This table gives mean nearest-neighbour distance and density for 17 crystals that contain antimony. None of these values are measured. They come from r2SCAN calculations carried out in VASP. The mean atomic mass in the table is not a result of the calculations. It follows directly from the formula. These results do not establish that every crystal listed can be made. Some exist only as computed structures.

| crystal | structure | mean nearest-neighbour distance (Å) | mean atomic mass (u) | density (g/cm³) |
|---|---|---|---|---|
| Ba3SbN | Pm-3m | 2.984 | 109.6 | 5.4 |
| AlGaIn6Sb6P2 | Imm2 | 2.621 | 98.6 | 5.3 |
| Ni6SbSe2 | I4mm | 2.397 | 70.2 | 8.4 |
| Al3GaSb4 | Amm2 | 2.670 | 79.7 | 4.5 |
| Al5Sb2P3 | R3m | 2.428 | 47.1 | 3.3 |
| SnBiSbTe4 | I-4m2 | 3.106 | 137.1 | 6.5 |
| LaOs4Sb12 | Im-3 | 2.688 | 138.9 | 9.5 |
| AlGaSbAs | P3m1 | 2.514 | 73.3 | 4.7 |
| AlGa7Sb4As4 | P3m1 | 2.514 | 81.4 | 5.2 |
| Ni3Sn2Sb2 | C2/m | 2.567 | 93.9 | 8.6 |
| Al5SbP2N2 | R3m | 2.118 | 34.7 | 3.3 |
| ScSb | rock salt | 2.945 | 83.4 | 5.4 |
| Ga5InSb4As2 | Cm | 2.561 | 91.7 | 5.5 |
| GaSbP2 | P-4m2 | 2.459 | 63.4 | 4.2 |
| GaInSb2 | Pmn2_1 | 2.698 | 107.0 | 5.6 |
| Zn2Sn2SbAs2P | C2 | 2.471 | 83.8 | 5.4 |
| BaSb2 | P2_1/m | 3.129 | 127.0 | 5.8 |

The 6 crystals that contain aluminium have a mean density of 4.4 g/cm³, compared with 6.4 g/cm³ for the others. Crystals with a higher density mostly have a higher mean atomic mass as well, though this is a tendency and not a strict rule. Compare Ni6SbSe2 with AlGaIn6Sb6P2. Although Ni6SbSe2 has the higher density (8.4 g/cm³ versus 5.3 g/cm³), its mean atomic mass of 70.2 u is lower than the 98.6 u of AlGaIn6Sb6P2. Comparing AlGaIn6Sb6P2 with Ni6SbSe2, the larger volume per atom of AlGaIn6Sb6P2 (31.16 Å³, against 13.91 Å³) explains why it is less dense despite its heavier atoms.